Volume per atom, density and minimum direct gap across a set of crystals of space group R3m

Using SIESTA with vdW-DF-C09, the volume per atom, density and minimum direct gap were calculated for 11 crystals of space group R3m, and the results are collected in the table below. The column with the mean atomic mass follows from the formula alone and is not a calculated result.

| crystal | mean atomic mass (u) | volume per atom (Å³) | density (g/cm³) | minimum direct gap (eV) |
|---|---|---|---|---|
| Mg4SnTeSe4 | 65.94 | 23.1 | 4.74 | 1.51 |
| ZnCdTe2 | 108.25 | 32.0 | 5.62 | 0.72 |
| AlBN2 | 16.45 | 8.3 | 3.30 | 3.91 |
| AlGa4P5 | 46.07 | 20.7 | 3.69 | 1.69 |
| WSeS | 98.29 | 18.7 | 8.74 | 1.82 |
| InSb3Se6 | 95.39 | 26.5 | 5.97 | 0.24 |
| GeS | 52.34 | 20.0 | 4.35 | 0.30 |
| Ge2As2Te4S | 93.06 | 26.8 | 5.76 | 0.52 |
| GaAlSb2 | 85.06 | 29.5 | 4.79 | 0.29 |
| Ga2TeSe | 86.50 | 27.6 | 5.20 | 0.29 |
| MoSeS | 68.99 | 18.6 | 6.16 | 1.65 |

When the crystals are compared, those with a larger volume per atom usually show a smaller minimum direct gap, though there may be exceptions. ZnCdTe2 and InSb3Se6 go against this tendency. ZnCdTe2 has the larger volume per atom of the two (32.0 Å³ against 26.5 Å³), but its minimum direct gap (0.72 eV) is larger than that of InSb3Se6 (0.24 eV). Another case that does not fit is the comparison of Mg4SnTeSe4 with GeS. Here Mg4SnTeSe4 reaches a larger volume per atom of 23.1 Å³, compared with 20.0 Å³ for GeS, and yet its minimum direct gap of 1.51 eV is larger than the 0.30 eV of GeS. If the table is split, the 4 crystals that contain tellurium give a mean volume per atom of 27.4 Å³, and the remaining crystals give 20.3 Å³. The volume per atom ranges from 8.3 Å³ for AlBN2 up to 32.0 Å³ for ZnCdTe2.